This table holds calculated Fermi velocity and density of states near the Fermi level for 16 crystals of two elements. The method was rev-vdW-DF2, run in CP2K. Before these calculations, each crystal structure had been relaxed with r2SCAN. Bear in mind that the mean atomic mass is not a computed value. The formula fixes it.

| crystal | structure | mean Fermi velocity (×10⁵ m/s) | mean atomic mass (u) | DOS within 0.2 eV of the Fermi level (states/eV per atom) |
|---|---|---|---|---|
| LiZr | P4/nmm | 2.6 | 49.1 | 0.8 |
| TiPd | Pmma | 3.0 | 77.1 | 1.2 |
| La3Tl | Cu3Au type | 3.0 | 155.3 | 1.3 |
| ZrTl | P4/nmm | 3.1 | 147.8 | 1.2 |
| GaRu3 | I4/mmm | 3.5 | 93.2 | 1.2 |
| TiCu | P4/nmm | 3.9 | 55.7 | 0.6 |
| NbRh | Pmma | 4.0 | 97.9 | 1.0 |
| TiW | Cmmm | 4.1 | 115.9 | 1.4 |
| NbIr | Pmma | 4.2 | 142.6 | 1.0 |
| LaHg2 | P6/mmm | 5.1 | 180.0 | 0.8 |
| RhW | Pmma | 5.3 | 143.4 | 0.7 |
| IrRu3 | Pmm2 | 5.9 | 123.9 | 0.8 |
| MoB2 | P6/mmm | 6.5 | 39.2 | 0.5 |
| WB | Cmcm | 6.7 | 97.3 | 0.4 |
| TaC | zinc blende | 7.0 | 96.5 | 0.4 |
| Cu2Pt | I4/mmm | 8.0 | 107.4 | 0.4 |

Crystals with a higher density of states near the Fermi level tend to have a lower Fermi velocity. The rule is not strict. TiW is an exception. Its density of states near the Fermi level is higher than that of LiZr (1.4 states/eV per atom against 0.8 states/eV per atom). Yet its Fermi velocity is higher: 4.1 ×10⁵ m/s against 2.6 ×10⁵ m/s. The highest Fermi velocity belongs to Cu2Pt, with 8.0 ×10⁵ m/s. The lowest Fermi velocity belongs to LiZr, with 2.6 ×10⁵ m/s.